**Electron affinity, ionisation energy and band gap in a set of films that contain nitrogen**

This section reports calculated electron affinity, ionisation energy and band gap for 13 films that contain nitrogen. All values come from RPBE calculations carried out in GPAW 26.7.0. The geometries used here are not relaxed with the same method as the properties. They come from an earlier relaxation with PBEsol.

| crystal | crystal structure | film | electron affinity (eV) | ionisation energy (eV) | band gap (eV) |
|---|---|---|---|---|---|
| InAlN2(110) | P4/mmm | 8.8 Å | 3.045 | 3.610 | 0.6 |
| Ca2IN(11-20) | R-3m | 5.6 Å | 2.385 | 3.018 | 0.6 |
| GaInN2(010) | Cm | 5.0 Å | 4.476 | 5.171 | 0.7 |
| In2SbN(11-20) | R3m | 3.9 Å | 3.510 | 4.633 | 1.1 |
| YScIn2N4(11-20) | – | 7 Å, Y at the surface | 2.802 | 4.066 | 1.3 |
| Al5Ga3In2N10(11-20) | – | 8 Å, In at the surface | 3.629 | 5.055 | 1.4 |
| ScInN2(11-20) | – | 7 Å, Sc at the surface | 3.074 | 4.501 | 1.4 |
| GaInAsN(11-20) | P3m1 | 3.6 Å | 3.585 | 5.029 | 1.4 |
| ScAlIn2N4(11-20) | – | 7 Å, Al at the surface | 3.932 | 5.426 | 1.5 |
| AlN(11-20) | P6_3/mmc | 6.6 Å | 2.638 | 4.764 | 2.1 |
| GaAlN2(11-20) | – | 8 Å, Ga at the surface | 3.355 | 5.583 | 2.2 |
| Al5Ga3B2N10(11-20) | – | 8 Å, B at the surface | 2.892 | 5.165 | 2.3 |
| BaCSNCl(010) | P2_1/m | 9.1 Å | 1.561 | 5.625 | 4.1 |

The highest ionisation energy in the table belongs to BaCSNCl(010) (5.625 eV). The lowest ionisation energy belongs to Ca2IN(11-20) (3.018 eV). There is a general tendency for the band gap to be larger where the ionisation energy is higher, although the pattern is not strict. An exception is GaInN2(010) compared with ScInN2(11-20): although the ionisation energy of GaInN2(010) is higher (5.171 eV against 4.501 eV), its band gap is smaller (0.7 eV against 1.4 eV). A mean ionisation energy of 5.201 eV is found for the 5 crystals that contain gallium, and one of 4.455 eV for those that do not. A near match in ionisation energy, 5.171 eV for GaInN2(010) and 5.165 eV for Al5Ga3B2N10(11-20), does not carry over to the band gap, which is 0.7 eV and 2.3 eV respectively.